The longitudinal speed of sound, maximum zone-centre phonon frequency without LO shift and Debye temperature of crystals of space group C2/c from calculation

Below are the longitudinal speed of sound, maximum zone-centre phonon frequency without LO shift and Debye temperature of 13 crystals of space group C2/c, obtained from PBEsol calculations in VASP.

| crystal | longitudinal speed of sound (km/s) | max. phonon at Γ, no LO shift (cm⁻¹) | elastic Debye temperature (K) |
|---|---|---|---|
| CsLuC2O6 | 3.84 | 1517.67 | 298 |
| CaCdSi2O6 | 6.03 | 1047.24 | 447 |
| MgSe2O5 | 4.65 | 851.43 | 383 |
| YNbO4 | 6.61 | 800.61 | 506 |
| LaNbO4 | 5.79 | 784.58 | 421 |
| NbAlO4 | 8.20 | 780.39 | 674 |
| BiO2 | 3.94 | 631.47 | 298 |
| NaSbO2 | 3.84 | 580.47 | 293 |
| AlInS2 | 3.27 | 493.42 | 207 |
| BaS2 | 3.84 | 453.31 | 204 |
| AlInSe2 | 2.84 | 405.27 | 185 |
| NiAs2 | 4.83 | 323.36 | 351 |
| FeAs4 | 5.69 | 322.04 | 428 |

- Crystals with a higher Debye temperature tend to have a higher longitudinal speed of sound as well.
- The trend does not hold for MgSe2O5 relative to NiAs2. The Debye temperature is higher for MgSe2O5 (383 K) than for NiAs2 (351 K), while the longitudinal speed of sound is lower for MgSe2O5 (4.65 km/s) than for NiAs2 (4.83 km/s).
- A mean Debye temperature of 534 K is found for the 3 crystals that contain niobium, compared with 309 K for all others.